**Crystals that contain tantalum: mean nearest-neighbour distance, bulk modulus, minimum optical phonon frequency and maximum zone-centre phonon frequency without LO shift**

This covers 12 crystals that contain tantalum. The mean nearest-neighbour distance, bulk modulus, minimum optical phonon frequency and maximum zone-centre phonon frequency without LO shift in the table were all obtained from PET-MAD-S 1.6 calculations in UPET.

| crystal | structure | mean nearest-neighbour distance (Å) | bulk modulus (GPa) | min. optical phonon at Γ (cm⁻¹) | max. phonon at Γ, no LO shift (cm⁻¹) |
|---|---|---|---|---|---|
| Ta2WCN2 | Pm | 2.076 | 294 | 143.6 | 742.0 |
| HfTa2NbC4 | Cm | 2.235 | 251 | 88.6 | 649.5 |
| Ta4MoC5 | R-3m | 2.214 | 264 | 71.7 | 618.9 |
| Hf4TaN5 | I4/mmm | 2.230 | 239 | 50.7 | 563.6 |
| TaMoN2 | Pmm2 | 2.191 | 246 | 134.3 | 556.9 |
| TaNb2C3 | R32 | 2.265 | 231 | 153.5 | 550.4 |
| Ta2NbSi6 | C222 | 2.562 | 163 | 128.6 | 391.1 |
| Ta3Nb3AsP5 | Cm | 2.535 | 169 | 104.7 | 387.4 |
| ZrTaSiGe | Pm | 2.579 | 154 | 93.7 | 367.3 |
| TaVSe5 | Pm | 2.409 | 17 | 56.0 | 358.3 |
| TaV6 | I4/mmm | 2.621 | 137 | 57.9 | 243.1 |
| TaMo5 | P2/m | 2.729 | 174 | 103.1 | 217.4 |

The highest bulk modulus here belongs to Ta2WCN2, at 294 GPa. The lowest bulk modulus belongs to TaVSe5, at 17 GPa. Broadly, the crystals with a higher maximum zone-centre phonon frequency without LO shift are the ones with a higher bulk modulus, though there are exceptions. ZrTaSiGe and TaMo5 go against it. The maximum zone-centre phonon frequency without LO shift of ZrTaSiGe is higher than that of TaMo5 (367.3 cm⁻¹ and 217.4 cm⁻¹), but the bulk modulus of ZrTaSiGe is lower: 154 GPa compared with 174 GPa. The mean bulk modulus is 260 GPa among the 4 crystals that contain carbon and 162 GPa among the remaining ones.